Effective electron mass, effective hole mass and minimum direct gap computed for a set of crystals that contain nitrogen

Each of the 6 crystals that contain nitrogen in the table was calculated with r2SCAN in Quantum ESPRESSO, and the table gives the resulting effective electron mass, effective hole mass and minimum direct gap. Before these calculations, all structures were relaxed with PBE+D3(BJ).

| crystal | electron mass (mₑ) | hole mass (mₑ) | minimum direct gap (eV) |
|---|---|---|---|
| LiH2N (P4_2/ncm) | 0.513 | 1.6 | 3.974 |
| ZrTi3N4Cl4 (Cmm2) | 0.516 | 0.4 | 1.198 |
| Al2PN (P-6m2) | 0.149 | 1.2 | 0.942 |
| B2PN (P-6m2) | 0.265 | 0.1 | 0.678 |
| ZrIN (Pmmn) | 0.449 | 0.4 | 1.744 |
| HfTi3N4Cl4 (Cmm2) | 0.504 | 0.4 | 1.156 |

The largest effective electron mass in the table belongs to ZrTi3N4Cl4 (0.516 mₑ), the smallest to Al2PN (0.149 mₑ). As a rule, though not without exceptions, the effective electron mass is larger for crystals whose minimum direct gap is larger. A departure from this pattern is seen for LiH2N and ZrTi3N4Cl4. Their minimum direct gaps are 3.974 eV and 1.198 eV, so LiH2N has the larger minimum direct gap, but the effective electron masses are 0.513 mₑ and 0.516 mₑ, so the effective electron mass of LiH2N is smaller.